Calculated density and mean nearest-neighbour distance for crystals that contain vanadium

The density and mean nearest-neighbour distance shown here were obtained from SevenNet-0 calculations in SevenNet 0.13.0 for 13 crystals that contain vanadium. The mean atomic mass followed from the formula and was therefore not one of the calculated results.

```
crystal       structure  density (g/cm³)  mean atomic mass (u)  mean nearest-neighbour distance (Å)
VWSi4              C2/m              7.2                  57.9                                2.574
Li2VAlO4           P2/m              3.6                  19.5                                2.011
V10Si3Pb3         P-62m              8.0                  76.0                                2.474
Ti2TaVO8             P1              5.6                  38.0                                1.929
NbV2MoO8           Cmmm              5.1                  34.9                                1.988
V2Co       antifluorite              6.3                  53.6                                2.400
V3B2             P4/mbm              5.8                  34.9                                2.088
TaNbVN3            Amm2              9.7                  61.1                                2.184
TaVO5            Pmn2_1              5.6                  44.6                                1.821
V2Co             I4/mcm              7.0                  53.6                                2.406
VCrB2                Cm              5.9                  31.1                                1.979
Hf2TiVO8           Imm2              6.9                  48.6                                1.974
VW3Si5             Imm2             10.0                  82.5                                2.572
```

Crystals with a higher density tended to have a higher mean atomic mass as well. The trend was broken by VCrB2 and Ti2TaVO8: although the density of VCrB2 (5.9 g/cm³) was higher than that of Ti2TaVO8 (5.6 g/cm³), its mean atomic mass (31.1 u) was lower than that of Ti2TaVO8 (38.0 u).

Although its atoms were heavier, Ti2TaVO8 was less dense than VCrB2 because they took up more room, with a volume per atom of 11.18 Å³ against 8.74 Å³. Splitting the table into the 3 crystals that contain silicon and the rest gave a mean density of 8.4 g/cm³ for the first group and 6.1 g/cm³ for the second. VW3Si5 came out with the highest density, 10.0 g/cm³, and Li2VAlO4 with the lowest density, 3.6 g/cm³.